Crystals that contain vanadium: maximum zone-centre phonon frequency without LO shift and mean nearest-neighbour distance

We calculated the maximum zone-centre phonon frequency without LO shift and mean nearest-neighbour distance of 11 crystals that contain vanadium. The method was PET-OMat-S, and the program was UPET 0.3.1.

| crystal | structure | max. phonon at Γ, no LO shift (cm⁻¹) | mean nearest-neighbour distance (Å) |
|---|---|---|---|
| NbV | CsCl type | 233.43 | 2.747 |
| VNiIr2Si4 | P4/mmm | 387.48 | 2.521 |
| Ta2VMoP4 | Pm | 418.04 | 2.463 |
| KVSO2 | P4mm | 511.26 | 2.113 |
| HfVN2 | R3m | 526.44 | 2.004 |
| TiVMoN3 | Imm2 | 602.70 | 2.071 |
| Hf2NbVO8 | Pmm2 | 686.20 | 2.031 |
| VAu4O4 | I-42m | 733.00 | 1.993 |
| Hf2V4C5 | R-3m | 735.18 | 2.066 |
| MgV2SnO8 | Amm2 | 826.27 | 1.872 |
| V2Si2O7 | Fd-3m | 875.85 | 1.842 |

The mean nearest-neighbour distance is largest for NbV (2.747 Å) and smallest for V2Si2O7 (1.842 Å). In most cases, a crystal with a larger mean nearest-neighbour distance has a lower maximum zone-centre phonon frequency without LO shift. This is a tendency, not a law. Compare Hf2V4C5 and HfVN2: mean nearest-neighbour distance 2.066 Å and 2.004 Å, maximum zone-centre phonon frequency without LO shift 735.18 cm⁻¹ and 526.44 cm⁻¹. Here the crystal with the larger mean nearest-neighbour distance has the higher maximum zone-centre phonon frequency without LO shift, against the trend.